The table below lists the outward shift of the neighbours and gap between filled and empty levels of 10 point defects in crystals that contain aluminium, all calculated with PBEsol in VASP.

| crystal | crystal structure | defect | mean outward shift of neighbours (Å) | gap between filled and empty levels (eV) |
|---|---|---|---|---|
| MgAlGaO4 | Imma | Al vacancy, cell of 27 atoms | 0.244 | 0.000 |
| GaAlN2 | P3m1 | N vacancy (site 6 of 6), cell of 47 atoms | -0.027 | 0.000 |
| Al5As2P3 | R3m | Al vacancy (site 2 of 5), cell of 29 atoms | -0.265 | 0.000 |
| AlGaIn2Sb4 | P-4m2 | In-on-Ga antisite, cell of 32 atoms | 0.123 | 0.113 |
| AlGa3In4N8 | P3m1 | Al-on-Ga antisite (site 3 of 3), cell of 48 atoms | -0.049 | 0.183 |
| Al3Ga2AsP4 | Cm | P-on-Al antisite (site 2 of 3), cell of 30 atoms | 0.036 | 0.189 |
| AlIn3As2P2 | Pm | Al-on-In antisite (site 3 of 3), cell of 32 atoms | -0.139 | 0.544 |
| Al2GaAs2P | P3m1 | Ga-on-Al antisite (next to 1 As and 3 P), cell of 24 atoms | -0.001 | 1.165 |
| ScAlInN3 | P3m1 | In-on-Al antisite, cell of 24 atoms | 0.105 | 1.603 |
| Al2GaInO6 | Cm | O vacancy (next to 1 Al and 2 Ga), cell of 29 atoms | -0.085 | 2.791 |

At the top end of the outward shift of the neighbours range sits the Al vacancy in MgAlGaO4 with 0.244 Å, and at the bottom end sits the Al vacancy in Al5As2P3 with -0.265 Å. No clear pattern connects outward shift of the neighbours with gap between filled and empty levels across the table. On average, the outward shift of the neighbours is -0.092 Å for the 4 crystals that contain phosphorus, and 0.052 Å for the others.